This table covers 11 crystals that contain tantalum. Its columns give the density and volume per atom, computed with HISS using the unnamed code. The mean atomic mass is the exception among the columns. It follows from the formula alone.

| crystal | structure | density (g/cm³) | mean atomic mass (u) | volume per atom (Å³) |
|---|---|---|---|---|
| TaNb5 | F-43m | 9.721 | 107.58 | 18.4 |
| TaNb6 | I4/mmm | 9.798 | 105.48 | 17.9 |
| TiTaSi | P-62m | 9.234 | 85.63 | 15.4 |
| TaPd5 | C2/m | 13.142 | 118.84 | 15.0 |
| Ta2Pd5Ir5 | P2/c | 17.484 | 154.59 | 14.7 |
| La2TaN3O | Immm | 8.378 | 73.83 | 14.6 |
| TaIr5 | C2/m | 21.999 | 190.34 | 14.4 |
| ZrTa2SiC4 | P3m1 | 8.166 | 66.16 | 13.5 |
| Sc2TaN3O | Immm | 6.283 | 46.98 | 12.4 |
| TaC | rock salt | 14.696 | 96.48 | 10.9 |
| TaNbN2 | Pmma | 12.064 | 75.47 | 10.4 |

In the table, TaIr5 has the highest density. That value is 21.999 g/cm³. At the other end sits Sc2TaN3O, with 6.283 g/cm³. Put the mean atomic mass next to the density. Where the mean atomic mass is higher, the density is mostly higher as well. Compare TaNb5 with TaC. The mean atomic mass is 107.58 u for TaNb5 and 96.48 u for TaC. The density is 9.721 g/cm³ for TaNb5 and 14.696 g/cm³ for TaC. So here the trend breaks, since the density of TaNb5 is lower. TaNb5 has the heavier atoms, yet it is less dense than TaC. The reason is that its atoms take up more room. Its volume per atom is 18.4 Å³, against 10.9 Å³ for TaC. Density is mean atomic mass over volume per atom. So the extra volume outweighs the extra mass. Group the crystals. The 3 that contain nitrogen have a mean density of 8.908 g/cm³. The remaining ones have a mean of 13.030 g/cm³.